For 13 crystals that contain iridium we collect here the c-axis Drude plasma energy, density of states near the Fermi level and basal-plane product of resistivity and mean free path, obtained from calculations with r2SCAN in the unnamed code.

```
crystal   structure  c-axis Drude plasma energy (eV)  DOS within 0.2 eV of the Fermi level (states/eV per atom)  basal-plane product of resistivity and mean free path (×10⁻¹⁶ Ω m²)
NbCu2Ir      P4/mmm                            3.872                                                        0.9                                                                5.927
TiAgIrRu       P3m1                            3.298                                                        1.3                                                                6.694
TiCuIrW        P4mm                            2.786                                                        0.7                                                               11.119
IrRu          P-3m1                            7.154                                                        0.8                                                                4.910
Cu2AgIr       I-4m2                            2.443                                                        0.6                                                               13.975
Ir3Si2        P-3m1                            5.962                                                        0.2                                                               11.964
Pt3Ir        P4/mmm                            6.387                                                        1.5                                                                4.298
IrRu3         P-6m2                            7.246                                                        0.7                                                                5.094
CuIr         P4/mmm                            6.195                                                        1.5                                                                4.009
AgIr2W       P4/mmm                            5.735                                                        0.7                                                                5.640
Cu2Ir        I4/mmm                            3.741                                                        0.8                                                                5.322
SrIrGe3        I4mm                            4.723                                                        0.3                                                               24.463
TiAl2Ir       I-4m2                            6.166                                                        0.4                                                               24.117
```

The basal-plane product of resistivity and mean free path and the density of states near the Fermi level broadly run against each other: where the basal-plane product of resistivity and mean free path is larger, the density of states near the Fermi level is usually lower. Compare TiAgIrRu with IrRu3. Although TiAgIrRu has the larger basal-plane product of resistivity and mean free path (6.694 ×10⁻¹⁶ Ω m² versus 5.094 ×10⁻¹⁶ Ω m²), its density of states near the Fermi level of 1.3 states/eV per atom is higher than that of IrRu3, which is 0.7 states/eV per atom. The basal-plane product of resistivity and mean free path spans a range from 4.009 ×10⁻¹⁶ Ω m² for CuIr to 24.463 ×10⁻¹⁶ Ω m² for SrIrGe3.